### Calculated product of resistivity and mean free path and density of crystals of space group Immm

Here are the calculated product of resistivity and mean free path and density of 12 crystals of space group Immm. Method: PBEsol, run in VASP.

| crystal | resistivity × mean free path (×10⁻¹⁶ Ω m²) | density (g/cm³) |
|---|---|---|
| Ti2VC3 | 11.3 | 5.34 |
| Ti2NbC3 | 11.2 | 6.04 |
| YSe | 10.3 | 6.05 |
| Nb2VC3 | 7.6 | 7.31 |
| ZnCd3 | 11.4 | 8.19 |
| Zr2HfC3 | 30.7 | 8.75 |
| TiMo3 | 8.0 | 9.12 |
| Cu2Ag | 7.6 | 9.86 |
| Cu2Rh | 7.3 | 10.40 |
| ZrTa2C3 | 9.1 | 11.80 |
| HfTaB4 | 9.2 | 11.92 |
| PdW2B2 | 16.7 | 14.70 |

In product of resistivity and mean free path, Cu2Rh sits at the bottom with 7.3 ×10⁻¹⁶ Ω m². Zr2HfC3 sits at the top with 30.7 ×10⁻¹⁶ Ω m². There is no clear trend between density and product of resistivity and mean free path among these crystals.